Crystals of space group P3m1: minimum direct gaps

For 15 crystals of space group P3m1 we calculated minimum direct gaps with HSE06, using VASP, and collected the results in the table. All structures used here come from a prior relaxation with PBEsol. Mean atomic masses are listed for reference. They follow from the formula alone.

| crystal | mean atomic mass (u) | minimum direct gap (eV) |
|---|---|---|
| AlGaBN3 | 24.9 | 4.73 |
| Si3SnO8 | 27.6 | 5.03 |
| Sc2CS | 33.5 | 2.14 |
| ScInO3 | 41.6 | 3.66 |
| CsRbTiF6 | 42.2 | 7.14 |
| MgZnSe2 | 61.9 | 2.81 |
| Ga2BAs3 | 62.5 | 0.76 |
| CsRb3CuIrC4 | 69.3 | 1.32 |
| NaAsTeSe | 76.1 | 0.91 |
| MgZn2Te3 | 89.6 | 2.30 |
| In6As5P | 91.2 | 0.56 |
| BePb2SeS2 | 94.4 | 1.54 |
| Zn3Pb3Se5S | 103.7 | 1.24 |
| Au2BrCl | 127.3 | 1.00 |
| MgHg2Te3 | 134.7 | 0.60 |

The minimum direct gap ranges from 0.56 eV for In6As5P up to 7.14 eV for CsRbTiF6. The minimum direct gap and the mean atomic mass tend to move in opposite directions: a larger minimum direct gap usually comes with a lower mean atomic mass. BePb2SeS2 and Ga2BAs3 go against this. The minimum direct gap is 1.54 eV for BePb2SeS2 and 0.76 eV for Ga2BAs3, while the mean atomic mass is 94.4 u for BePb2SeS2 and 62.5 u for Ga2BAs3, so BePb2SeS2 has the higher mean atomic mass despite its larger minimum direct gap. The 3 crystals that contain arsenic have a mean minimum direct gap of 0.74 eV. The others average 2.79 eV.